**Crystals of space group Pmm2: mean nearest-neighbour distance and minimum direct gap**

This table covers 11 crystals of space group Pmm2. It shows mean nearest-neighbour distance and minimum direct gap. These were computed with PW91, using SIESTA. The mean atomic mass is not a calculated result. It follows from the formula.

| crystal | mean nearest-neighbour distance (Å) | minimum direct gap (eV) | mean atomic mass (u) |
|---|---|---|---|
| SrCaHfTiO6 | 2.0546 | 2.8 | 45.0 |
| SrHfTiSnO6 | 2.0550 | 2.7 | 52.9 |
| LiHf2AlO6 | 1.9821 | 2.6 | 48.7 |
| Sr2TiSnO6 | 2.1139 | 2.6 | 43.8 |
| BaSrHfTiO6 | 2.1318 | 2.5 | 54.7 |
| ZrTi2Pb3O9 | 2.0448 | 2.4 | 63.5 |
| HfTi2Pb3O9 | 2.0523 | 2.4 | 69.3 |
| LiHf2InO6 | 2.0258 | 2.2 | 57.5 |
| Mg4TeSe2S | 2.6078 | 2.0 | 51.9 |
| SrSnS2 | 2.8960 | 0.5 | 67.6 |
| Cd4PTe2Br | 2.6570 | 0.3 | 102.0 |

Compare minimum direct gap and mean atomic mass. In most cases, the crystal with the larger minimum direct gap has the lower mean atomic mass. Compare ZrTi2Pb3O9 with Mg4TeSe2S. ZrTi2Pb3O9 has the larger minimum direct gap: 2.4 eV against 2.0 eV. Its mean atomic mass is higher, though: 63.5 u against 51.9 u. The minimum direct gap ranges from 0.3 eV for Cd4PTe2Br to 2.8 eV for SrCaHfTiO6.

Calculations of this kind leave one question open: can all these crystals be made? Some exist only on paper.